## Results for films that contain aluminium: electron affinity and band gap

We calculate electron affinity and band gap for 9 films that contain aluminium with PBE0@PBE, running GPAW, and list the results below. Before these calculations, another method, PBE, relaxes the crystal structures.

```
crystal	crystal structure	film	electron affinity (eV)	band gap (eV)
AlN(110)	zinc blende	14.0 Å	2.333	4.634
Al2SbAs(11-20)	R3m	6.3 Å	4.502	1.233
GaAlN2(010)	Cm	4.8 Å	3.195	3.521
AlGaInAs3(010)	Imm2	8.3 Å	3.366	2.386
AlH3(11-20)	R-3c	6.7 Å	3.527	4.043
Al2O3(110)	C2/m	5.7 Å	2.497	6.394
AlAs(110)	zinc blende	8.1 Å	3.692	2.448
Al2InSb3(11-20)	P3m1	6.7 Å	4.184	1.294
InAlSb2(11-20)	R3m	6.8 Å	4.125	1.260
```

The band gap is largest for Al2O3(110) (6.394 eV) and smallest for Al2SbAs(11-20) (1.233 eV). We see a general tendency for a larger electron affinity to go with a smaller band gap. AlH3(11-20) and GaAlN2(010) do not fit the tendency. With the larger electron affinity (3.527 eV against 3.195 eV), AlH3(11-20) still has the larger band gap (4.043 eV against 3.521 eV). The 3 crystals that contain antimony have a mean band gap of 1.262 eV. The others average 3.904 eV.